# Table of gap between filled and empty levels and maximum shift of a host atom for tellurium interstitials

Below are the gap between filled and empty levels and maximum shift of a host atom of 8 tellurium interstitials. All values come from rVV10 calculations run in the unnamed code.

| crystal | crystal structure | defect | gap between filled and empty levels (eV) | max. shift of a host atom (Å) |
|---|---|---|---|---|
| Ge8Te3Se3S2 | Pm | Te interstitial, cell of 33 atoms | 0.53 | 1.2 |
| W2TeSe3 | P-3m1 | Te interstitial, cell of 37 atoms | 0.45 | 1.9 |
| WMo3Te4Se4 | Imm2 | Te interstitial, cell of 25 atoms | 0.31 | 1.0 |
| GeBi4Te7 | P-3m1 | Te interstitial, cell of 37 atoms | 0.25 | 1.1 |
| MnBi2Te2Se2 | Cm | Te interstitial, cell of 29 atoms | 0.19 | 3.4 |
| Mo4Te5S3 | Cm | Te interstitial, cell of 25 atoms | 0.07 | 2.0 |
| Cr2SiGeTe6 | R3 | Te interstitial, cell of 31 atoms | 0.00 | 1.2 |
| WMoTe3S | P3m1 | Te interstitial, cell of 25 atoms | 0.00 | 0.5 |

The gap between filled and empty levels and the maximum shift of a host atom appear unrelated in this table, at least in any clear way. On average, the gap between filled and empty levels is 0.37 eV for the 4 crystals that contain selenium and 0.08 eV for all others.